The table lists the defect formation energy and gap between filled and empty levels of 10 point defects in crystals that contain gallium, all calculated with PBE+D3(BJ) in GPAW 26.7.0.

| crystal | crystal structure | defect | defect formation energy (eV) | gap between filled and empty levels (eV) |
|---|---|---|---|---|
| GaInTeSe | R3m | Te vacancy, +1% biaxial strain in the (0001) plane, cell of 27 atoms | 1.1 | 0.4 |
| Ga2In2Se3S | P3m1 | Se vacancy (site 2 of 3), +1% biaxial strain in the (0001) plane, cell of 31 atoms | 3.1 | 0.2 |
| GaInSeS | P3m1 | Se-on-S antisite (site 4 of 4), cell of 48 atoms | 0.2 | 0.6 |
| Ga2TeSe | P-6m2 | Te-on-Se antisite, cell of 32 atoms | 0.5 | 0.2 |
| Ga2In2SeS3 | P3m1 | In vacancy (next to 1 Ga and 3 S), cell of 31 atoms | 2.6 | 0.0 |
| Ga8Se5S3 | Cm | S interstitial, cell of 33 atoms | 0.3 | 0.9 |
| GaSe | R3m | Ga-on-Se antisite (site 1 of 2), cell of 28 atoms | 2.0 | 0.0 |
| Ga8Te3Se3S2 | P3m1 | Ga vacancy (site 2 of 8), cell of 47 atoms | 1.6 | 0.0 |
| Ga2SeS | P-6m2 | Se-on-S antisite, cell of 72 atoms | 0.3 | 1.0 |
| Ga2In2TeSeS2 | P31m | Te-on-In antisite (next to 1 In, 2 Se and 1 Te), cell of 24 atoms | 2.1 | 0.0 |

No crystal in the table exceeds the Se vacancy in Ga2In2Se3S in defect formation energy (3.1 eV), and none falls below the Se-on-S antisite in GaInSeS (0.2 eV). On the whole, the gap between filled and empty levels is smaller where the defect formation energy is higher. The Se vacancy in Ga2In2Se3S and the Ga-on-Se antisite in GaSe do not fit the pattern. With 3.1 eV, the Se vacancy in Ga2In2Se3S has a higher defect formation energy than the Ga-on-Se antisite in GaSe with 2.0 eV, yet the gap between filled and empty levels of the Se vacancy in Ga2In2Se3S (0.2 eV) is larger than that of the Ga-on-Se antisite in GaSe (0.0 eV).